Computed maximum zone-centre phonon frequency without LO shift, band gap and lattice parameter a across crystals with the zinc-blende structure

For each of 14 crystals with the zinc-blende structure, the maximum zone-centre phonon frequency without LO shift, band gap and lattice parameter a were calculated with optB86b-vdW, using VASP, and are entered in the table.

```
crystal  max. phonon at Γ, no LO shift (cm⁻¹)  band gap (eV)  a (Å)
GaN                                     530.3            1.7  4.521
AlAs                                    350.6            1.5  5.709
AlP                                     432.0            1.6  5.489
AlSb                                    309.3            1.2  6.201
GaGe                                    194.4            0.0  5.740
BAs                                     680.7            1.2  4.809
SiGe                                    399.4            0.6  5.567
GaAs                                    258.1            0.2  5.706
GePb                                    175.6            0.0  6.413
CdSe                                    163.1            0.4  6.149
GaSb                                    215.1            0.0  6.162
InAs                                    204.0            0.0  6.144
AlN                                     649.0            3.3  4.389
GeSn                                    222.6            0.0  6.160
```

In crystals whose lattice parameter a is larger, the maximum zone-centre phonon frequency without LO shift is mostly lower. The trend fails for AlSb and GaGe. Although the lattice parameter a of AlSb is larger (6.201 Å, against 5.740 Å), its maximum zone-centre phonon frequency without LO shift is higher, at 309.3 cm⁻¹ against 194.4 cm⁻¹. Range of lattice parameter a: from 4.389 Å for AlN up to 6.413 Å for GePb. Replacing one element by the next one down its group raises the lattice parameter a each time: AlN 4.389 Å, AlP 5.489 Å, AlAs 5.709 Å, AlSb 6.201 Å.